### Calculated lattice parameter a, lattice parameter b and density of crystals of space group P2/m that contain nitrogen

The table below lists the lattice parameter a, lattice parameter b and density of 11 crystals of space group P2/m that contain nitrogen, all of which I calculated with PBEsol in Quantum ESPRESSO 7.5.

| crystal | a (Å) | b (Å) | density (g/cm³) |
|---|---|---|---|
| La4H3N3 | 5.991 | 4.00 | 5.933 |
| Y6ScGaN8 | 5.865 | 3.35 | 5.914 |
| YSc5N6 | 5.559 | 3.21 | 4.715 |
| ZrHf5N6 | 5.520 | 3.18 | 12.912 |
| ZrNb2N3 | 5.441 | 3.14 | 8.107 |
| Hf2TiN2 | 5.404 | 3.14 | 11.274 |
| HfTi7N8 | 5.204 | 3.00 | 6.776 |
| YAl5N6 | 5.172 | 2.98 | 4.537 |
| ZrW2MoN4 | 4.975 | 2.88 | 12.275 |
| HfTiMo2N4 | 4.963 | 2.90 | 9.682 |
| ZrHfRu2N4 | 4.811 | 3.28 | 10.645 |

At the top of the range for lattice parameter a is La4H3N3 with 5.991 Å, and at the bottom is ZrHfRu2N4 with 4.811 Å. As far as I can see, the lattice parameter a tends to be larger where the lattice parameter b is larger, with some exceptions. I noticed at least one case that does not fit. With 3.28 Å, the lattice parameter b of ZrHfRu2N4 is larger than the 3.00 Å of HfTi7N8, but the lattice parameter a of ZrHfRu2N4 is smaller, at 4.811 Å against 5.204 Å.